## Copper vacancies: maximum shift of a host atom and outward shift of the neighbours

Below are maximum shift of a host atom and outward shift of the neighbours for 8 copper vacancies. The values were computed with MEAM, using LAMMPS.

```
crystal	crystal structure	defect	max. shift of a host atom (Å)	mean outward shift of neighbours (Å)
Cu7Pd	Pmmm	Cu vacancy (site 1 of 4), cell of 31 atoms	0.01	0.00
Cu	hcp	Cu vacancy, cell of 35 atoms	0.01	-0.01
CuPt3	Cu3Au type	Cu vacancy, cell of 31 atoms	0.02	-0.02
Ni2Cu7	P-31m	Cu vacancy (next to 10 Cu and 2 Ni), cell of 26 atoms	0.02	0.00
Cu5Pt	Cmmm	Cu vacancy (site 2 of 3), cell of 35 atoms	0.04	-0.01
Cu3Pt	Cu3Au type	Cu vacancy, cell of 31 atoms	0.05	-0.01
CuPt	R-3m	Cu vacancy, cell of 31 atoms	0.06	0.01
Cu3Pd	P4/mmm	Cu vacancy (site 1 of 2), −2% biaxial strain in the (001) plane, cell of 31 atoms	0.08	-0.03
```

The data show no clear dependence of maximum shift of a host atom on outward shift of the neighbours. The Cu vacancy in CuPt has the largest outward shift of the neighbours in the table (0.01 Å), the Cu vacancy in Cu3Pd the smallest (-0.03 Å).